Calculated values: change in volume per atom and distance to the site's neighbours of selenium-doped crystals

Below are 19 selenium-doped crystals with their change in volume per atom and distance to the site's neighbours. The values come from calculations with r2SCAN, run in VASP.

| crystal | crystal structure | defect | change in volume (%) | mean distance to neighbours (Å) |
|---|---|---|---|---|
| CaWO4 | I4_1/a | Se-doped, cell of 24 atoms | 8.0 | 2.33 |
| Al4Bi2O9 | Pbam | Se-doped, cell of 30 atoms | 5.6 | 2.46 |
| GaAl3N4 | P-43m | Se-doped, cell of 32 atoms | 5.2 | 2.34 |
| ReB2 | P6_3/mmc | Se-doped, cell of 24 atoms | 5.1 | 2.09 |
| ZnO | rock salt | Se-doped, cell of 54 atoms | 3.4 | 2.37 |
| In3As2P | Pmm2 | Se-doped, cell of 24 atoms | 2.5 | 2.75 |
| In6As5P | Pm | Se-doped, cell of 24 atoms | 1.7 | 2.75 |
| B6AsP5 | Cm | Se-doped, cell of 24 atoms | 1.6 | 2.10 |
| KCl | CsCl type | Se-doped, cell of 32 atoms | 1.6 | 3.35 |
| RuS2 | Pa-3 | Se-doped, cell of 24 atoms | 1.2 | 2.38 |
| AlGaIn4P6 | P3m1 | Se-doped, cell of 36 atoms | 1.1 | 2.61 |
| CuAgS | Pnma | Se-doped, cell of 24 atoms | 0.9 | 2.48 |
| Sn2TeS | R-3m | Se-doped, cell of 28 atoms | 0.8 | 3.01 |
| MgS | P6_3mc | Se-doped, cell of 48 atoms | 0.6 | 2.54 |
| B3AsN2 | P3m1 | Se-doped, cell of 24 atoms | 0.4 | 2.01 |
| AlGa2Sb2As | Imm2 | Se-doped, cell of 30 atoms | -0.1 | 2.59 |
| Ga2SbAs | R3m | Se-doped, cell of 32 atoms | -0.2 | 2.59 |
| BeTe | zinc blende | Se-doped, cell of 32 atoms | -1.6 | 2.29 |
| Al4SbAs3 | Pmm2 | Se-doped, cell of 32 atoms | -1.7 | 2.56 |

Sorting these crystals by change in volume per atom gives no clear order in distance to the site's neighbours. The distance to the site's neighbours ranges from 2.01 Å for Se-doped B3AsN2 to 3.35 Å for Se-doped KCl. Crystals that contain boron, 3 of them, have a mean distance to the site's neighbours of 2.07 Å. The remaining ones have a mean of 2.59 Å.